Using PET-OMAD-S in UPET 0.3.1, we calculated the formation energy and volume per atom of 10 crystals of three elements, and the results are collected in the table below.

| crystal | formation energy (eV/atom) | volume per atom (Å³) |
|---|---|---|
| ZrNb2B6 (R-3m) | −0.89 | 9.39 |
| PdSiGe (P31m) | −0.20 | 16.05 |
| ZrTaC2 (P4/nmm) | −0.84 | 11.72 |
| YTaS2 (R-3m) | −1.25 | 17.48 |
| Cu2HgCl4 (I-42m) | −0.51 | 23.31 |
| Ga3CdPt2 (Pn-3m) | −0.42 | 18.42 |
| ScCu2Si2 (I4/mmm) | −0.57 | 14.27 |
| AlInP2 (Cm) | −0.38 | 22.75 |
| TiNbN2 (C2/m) | −1.58 | 9.93 |
| GeC2N4 (Pn-3m) | 0.21 | 23.20 |

Of all the crystals here, GeC2N4 has the highest formation energy, at 0.21 eV/atom, and TiNbN2 the lowest formation energy, at −1.58 eV/atom. On the whole, crystals with a larger volume per atom also have a higher formation energy, though the rule is not strict. The comparison of Cu2HgCl4 with PdSiGe goes against the trend. With 23.31 Å³ to 16.05 Å³, Cu2HgCl4 has the larger volume per atom, but with −0.51 eV/atom to −0.20 eV/atom, its formation energy is the lower of the two. The same thing happens with YTaS2 and ZrTaC2, whose volumes per atom are 17.48 Å³ and 11.72 Å³ respectively. Despite the larger volume per atom, YTaS2 ends up with a formation energy of −1.25 eV/atom, which is lower than the −0.84 eV/atom of ZrTaC2. Although Cu2HgCl4 and GeC2N4 barely differ in volume per atom (23.31 Å³ and 23.20 Å³), their formation energy is clearly different (−0.51 eV/atom and 0.21 eV/atom).